Calculated work function and density of states near the Fermi level of films with (001) faces

This table collects calculated work function and density of states near the Fermi level for 9 films with (001) faces, obtained with PBE as implemented in Quantum ESPRESSO. With PBEsol, the crystal structures had been relaxed prior to the calculations reported here.

```
crystal        crystal structure                     film  work function (eV)  DOS within 0.2 eV of the Fermi level (states/eV per atom)
CoAg(001)                      –   8 Å, Co at the surface               4.432                                                      1.573
Co2C(001)                   Pnnm                   11.4 Å               5.125                                                      1.224
CuRu(001)                      –   7 Å, Ru at the surface               5.251                                                      1.118
Zr2NiPt(001)                   –   8 Å, Ni at the surface               3.806                                                      0.958
TiWSi(001)                     –    7 Å, W at the surface               4.891                                                      0.708
TiSiSn(001)                    –   7 Å, Sn at the surface               4.040                                                      0.581
TiN(001)               rock salt                    8.4 Å               2.745                                                      0.522
TiSi2(001)                  Cmcm                    7.1 Å               4.419                                                      0.456
Ti3Nb2C5(001)                  –  11 Å, Nb at the surface               3.480                                                      0.226
```

On the whole, the density of states near the Fermi level follows the work function, with a larger work function usually accompanied by a higher density of states near the Fermi level. For CuRu(001) and CoAg(001), the tendency is reversed. Although CuRu(001) has the larger work function (5.251 eV against 4.432 eV), its density of states near the Fermi level of 1.118 states/eV per atom is lower than that of CoAg(001), 1.573 states/eV per atom. CoAg(001) and TiSi2(001) have nearly the same work function (4.432 eV and 4.419 eV) but clearly different values of density of states near the Fermi level (1.573 states/eV per atom and 0.456 states/eV per atom). The work function ranges from 2.745 eV for TiN(001) to 5.251 eV for CuRu(001).